Density and mean nearest-neighbour distance for a set of crystals with the zinc-blende structure

This table gives the density and mean nearest-neighbour distance of 15 crystals with the zinc-blende structure, as obtained from PBE calculations carried out in SIESTA. No calculation is needed for the mean atomic mass, which follows from the formula.

| crystal | mean atomic mass (u) | density (g/cm³) | mean nearest-neighbour distance (Å) |
|---|---|---|---|
| ScN | 29 | 3.3 | 2.119 |
| FeN | 35 | 6.1 | 1.831 |
| GaP | 50 | 3.9 | 2.400 |
| SiGe | 50 | 3.7 | 2.440 |
| YO | 52 | 4.7 | 2.289 |
| TiGe | 60 | 4.0 | 2.539 |
| BeTe | 68 | 5.0 | 2.445 |
| InP | 73 | 4.5 | 2.592 |
| MgTe | 76 | 3.6 | 2.832 |
| LaO | 77 | 5.6 | 2.458 |
| GeSn | 96 | 5.2 | 2.707 |
| WC | 98 | 12.4 | 2.040 |
| AgI | 117 | 5.2 | 2.904 |
| GePb | 140 | 6.8 | 2.811 |
| HgTe | 164 | 7.4 | 2.878 |

- Among the crystals in the table, AgI has the largest mean nearest-neighbour distance (2.904 Å) and FeN has the smallest mean nearest-neighbour distance (1.831 Å).
- In most cases, a higher mean atomic mass goes together with a larger mean nearest-neighbour distance.
- A comparison of WC with TiGe runs against this tendency: WC has a higher mean atomic mass (98 u against 60 u), and yet its mean nearest-neighbour distance, 2.040 Å, is smaller than the 2.539 Å of TiGe.